# Elastic constant C12 and minimum optical phonon frequency computed for a set of crystals of space group P3m1

The values of elastic constant C12 and minimum optical phonon frequency shown here for 8 crystals of space group P3m1 were obtained from calculations with SevenNet-l3i5, run in SevenNet.

```json
[
  {"crystal": "CdPbTe2", "C12 (GPa)": 21.53, "min. optical phonon at Γ (cm⁻¹)": 14.15},
  {"crystal": "AlGa2Sb2As", "C12 (GPa)": 27.25, "min. optical phonon at Γ (cm⁻¹)": 42.53},
  {"crystal": "Si7Ge4PbC4", "C12 (GPa)": 49.97, "min. optical phonon at Γ (cm⁻¹)": 21.52},
  {"crystal": "GaCuS2", "C12 (GPa)": 58.20, "min. optical phonon at Γ (cm⁻¹)": 62.78},
  {"crystal": "MgHgO2", "C12 (GPa)": 74.00, "min. optical phonon at Γ (cm⁻¹)": 65.12},
  {"crystal": "NbVSi3C5", "C12 (GPa)": 123.00, "min. optical phonon at Γ (cm⁻¹)": 65.74},
  {"crystal": "Ti3Nb3Al2C4", "C12 (GPa)": 127.84, "min. optical phonon at Γ (cm⁻¹)": 49.02},
  {"crystal": "NbCrC", "C12 (GPa)": 155.21, "min. optical phonon at Γ (cm⁻¹)": 155.75}
]
```

There is a general tendency for a higher elastic constant C12 to go with a higher minimum optical phonon frequency. The comparison of Ti3Nb3Al2C4 with MgHgO2 runs against the tendency: the elastic constant C12 of Ti3Nb3Al2C4 is higher (127.84 GPa against 74.00 GPa), whereas its minimum optical phonon frequency is lower (49.02 cm⁻¹ against 65.12 cm⁻¹). The mean elastic constant C12 is 135.35 GPa for the 3 crystals that contain niobium and 46.19 GPa for all other entries.